# Log entry: band gap and mean nearest-neighbour distance of crystals that contain gallium

The table holds 13 crystals that contain gallium with their band gap and mean nearest-neighbour distance, all calculated with RPBE using Quantum ESPRESSO 7.5.

```
crystal            band gap (eV)  mean nearest-neighbour distance (Å)
GaRu (CsCl type)            0.00                                 2.64
GaCd3N (Pm-3m)              0.00                                 2.53
Ga4PN3 (P-43m)              0.00                                 2.07
GaIr (CsCl type)            0.00                                 2.66
Mn3GaN (Pm-3m)              0.00                                 2.06
GaInN2 (P-4m2)              0.20                                 2.05
GaInN2 (P3m1)               0.25                                 2.03
AlGaInN3 (P3m1)             0.73                                 1.97
Ga2CdO4 (spinel)            1.62                                 2.07
GaN (wurtzite)              1.70                                 1.98
Al2GaInN4 (P-42m)           1.75                                 1.97
ScGaN2 (P3m1)               2.11                                 2.02
GaAlN2 (P3m1)               2.68                                 1.93
```

The mean nearest-neighbour distance hardly separates GaInN2 (P3m1) from ScGaN2 (2.03 Å against 2.02 Å), while the band gap does: 0.25 eV against 2.11 eV. The mean nearest-neighbour distance and the band gap tend to move in opposite directions in this table, although a few rows break the pattern. I note Ga2CdO4 as an exception. Against GaInN2 (P-4m2), it has the larger mean nearest-neighbour distance (2.07 Å against 2.05 Å), while its band gap is larger (1.62 eV against 0.20 eV). Averaged over the 3 crystals that contain aluminium, the band gap is 1.72 eV. For the rest it is 0.59 eV.